**Films that contain tellurium, surface energy, ionisation energy and electron affinity**

The table gives surface energy, ionisation energy and electron affinity for 12 films that contain tellurium, calculated with PBE in Quantum ESPRESSO.

| crystal | crystal structure | film | surface energy (J/m²) | ionisation energy (eV) | electron affinity (eV) |
|---|---|---|---|---|---|
| MgTe(110) | zinc blende | 4.6 Å | 0.265 | 5.96 | 3.069 |
| Zn2TeSe(11-20) | R3m | 4.2 Å | 0.179 | 5.61 | 3.260 |
| Mg2TeS(010) | Cm | 6.5 Å | 0.357 | 5.58 | 3.140 |
| Zn3Cd2TeSe4(100) | Imm2 | 6.3 Å | 0.280 | 5.44 | 3.981 |
| Zn4CdTe4S(100) | Imm2 | 6.5 Å | 0.273 | 5.42 | 3.678 |
| HgZnTe2(11-20) | P3m1 | 9.0 Å | 0.099 | 5.24 | 4.046 |
| KInTe2(101) | I4/mcm | 11.3 Å | 0.287 | 4.79 | 3.517 |
| CdSnTe3(11-20) | R3m | 8.8 Å | 0.014 | 4.79 | 4.038 |
| HfSiTe4(110) | Cmc2_1 | 11.4 Å | 0.528 | 4.70 | 4.179 |
| Y2Te2O(11-20) | P-6m2 | 6.0 Å | 0.446 | 4.29 | 3.572 |
| YTeF(100) | P4/nmm | 6.1 Å | 0.564 | 4.11 | 2.852 |
| ScCoTe(110) | half-Heusler | 6.4 Å | 1.143 | 3.55 | 3.521 |

ScCoTe(110) has the highest surface energy in the table, 1.143 J/m². The lowest belongs to CdSnTe3(11-20), with 0.014 J/m². A higher ionisation energy tends to go with a lower surface energy, with some exceptions. The tendency fails for Mg2TeS(010) and CdSnTe3(11-20): ionisation energy 5.58 eV against 4.79 eV, surface energy 0.357 J/m² against 0.014 J/m². The crystal with the higher ionisation energy, Mg2TeS(010), has the higher surface energy.